Calculated substitution energy and gap between filled and empty levels of titanium-doped crystals

The data set covers 10 titanium-doped crystals. Their substitution energy and gap between filled and empty levels are computed values, from PBE+D3(BJ) calculations run in GPAW 26.7.0.

| crystal | crystal structure | defect | substitution energy (eV) | gap between filled and empty levels (eV) |
|---|---|---|---|---|
| Sn2SeS3 | P3m1 | Ti-doped, +1% biaxial strain in the (0001) plane, cell of 24 atoms | −1.742 | 0.126 |
| Sb2SeSI2 | P2_1/m | Ti-doped, cell of 24 atoms | −1.245 | 0.050 |
| Hf3Se5S | P3m1 | Ti-doped, cell of 36 atoms | 1.002 | 0.096 |
| PtSnSeS3 | Pm | Ti-doped, cell of 24 atoms | −1.802 | 0.240 |
| BiSb3Te6 | Cm | Ti-doped, cell of 30 atoms | −0.947 | 0.000 |
| BiSbTe3 | R3m | Ti-doped, cell of 35 atoms | −0.519 | 0.000 |
| HfPtSnSe6 | P3m1 | Ti-doped, cell of 36 atoms | −1.876 | 0.000 |
| PtSeS | P3m1 | Ti-doped, cell of 24 atoms | −1.903 | 0.111 |
| HfSnSe2S2 | Pm | Ti-doped, cell of 24 atoms | 0.848 | 0.000 |
| HfS2 | CdI2 type | Ti-doped, cell of 27 atoms | 1.013 | 0.618 |

The gap between filled and empty levels of a crystal here gives little indication of its substitution energy. Averaged over the 7 entries that contain sulfur, the gap between filled and empty levels is 0.177 eV, compared with 0.000 eV for the rest.